The formation energy and longitudinal speed of sound of 18 crystals that contain platinum were calculated with MACE-MPA-0. The program was MACE 0.3.16. The results are in the table.

| crystal | formation energy (eV/atom) | longitudinal speed of sound (km/s) |
|---|---|---|
| Al6NiPt2Ru3 (Cmmm) | -0.8357 | 6.0 |
| PtIrSi2 (Pmn2_1) | -0.7221 | 5.2 |
| ZrPtGe2 (P4/nmm) | -0.6510 | 4.8 |
| Pd3Pt2RuSi3 (Amm2) | -0.6349 | 4.8 |
| YPtSn2 (P4/mmm) | -0.6230 | 3.6 |
| Pt2SiGe (P2_1/c) | -0.5938 | 4.3 |
| Hf3Pt (Pm-3n) | -0.5174 | 3.3 |
| CoPtGe2 (Pmn2_1) | -0.3407 | 4.5 |
| PdPt3Te7Se (P1) | -0.3065 | 3.3 |
| FePt2Mo (Pmmm) | -0.2396 | 5.2 |
| PtSn3Te8 (P-3m1) | -0.2162 | 2.7 |
| Mn6PtIr (P-6m2) | -0.1792 | 4.3 |
| FeNi2Pt (Pm) | -0.1395 | 5.2 |
| MnFe4Ni3Pt2 (Pm) | -0.1174 | 5.2 |
| Fe3Ni4Pd4Pt (Pmm2) | -0.0921 | 5.3 |
| PtW3 (Pm-3n) | -0.0461 | 4.9 |
| CoCu2Pt (P4mm) | -0.0128 | 4.6 |
| CuAgPt2 (P4/mmm) | -0.0002 | 3.8 |

- Of all the crystals, CuAgPt2 has the highest formation energy. It is -0.0002 eV/atom. At the other end stands Al6NiPt2Ru3, with -0.8357 eV/atom.
- There is no clear connection between the formation energy and the longitudinal speed of sound in these data.
- 3 crystals in the table contain silicon. Their mean formation energy is -0.6503 eV/atom. The other crystals have a mean formation energy of -0.2878 eV/atom.